# Table of density of states near the Fermi level, distance to the site's neighbours and change in volume per atom for point defects in crystals that contain silicon

For 7 point defects in crystals that contain silicon, the density of states near the Fermi level, distance to the site's neighbours and change in volume per atom were calculated with PBEsol, using VASP, and are given below.

```
crystal     crystal structure                      defect  DOS within 0.4 eV of the Fermi level (states/eV per atom)  mean distance to neighbours (Å)  change in volume (%)
Si2GeC                  P-4m2                    6.25% Al                                                       0.14                           2.0829                 0.436
Pt3IrSi4                   Pm                    8.33% Ag                                                       0.23                           2.6756                 0.541
Si2Ge3Sn2C                 Pm                      25% Sb                                                       0.14                           2.3203                 0.649
LaCuSi               P6_3/mmc  Ga-doped, cell of 24 atoms                                                       0.70                           2.4806                 0.661
HfCo2Si2               I4/mmm  Ru-doped, cell of 25 atoms                                                       0.53                           2.2869                 1.780
Y2Sc2Si3                P-6m2  Sb-doped, cell of 28 atoms                                                       0.61                           3.0899                 3.093
Si7C5                    P3m1                       20% H                                                       0.13                           1.1199                 6.975
```

The largest distance to the site's neighbours in the table, 3.0899 Å, was found for Sb-doped Y2Sc2Si3. The smallest, 1.1199 Å, was found for Si7C5 with 20% H. Where the distance to the site's neighbours was larger, the density of states near the Fermi level was usually higher too.

The tendency did not hold for Pt3IrSi4 with 8.33% Ag and Ga-doped LaCuSi. Pt3IrSi4 with 8.33% Ag had a distance to the site's neighbours of 2.6756 Å and a density of states near the Fermi level of 0.23 states/eV per atom, while Ga-doped LaCuSi had 2.4806 Å and 0.70 states/eV per atom, so the larger distance to the site's neighbours came with the lower density of states near the Fermi level. A pair with nearly equal distance to the site's neighbours was Si2Ge3Sn2C with 25% Sb, at 2.3203 Å, and Ru-doped HfCo2Si2, at 2.2869 Å. The density of states near the Fermi level was 0.14 states/eV per atom for the first and 0.53 states/eV per atom for the second. A mean distance to the site's neighbours of 1.8410 Å was found for the 3 crystals that contain carbon, compared with 2.6333 Å for the remaining ones.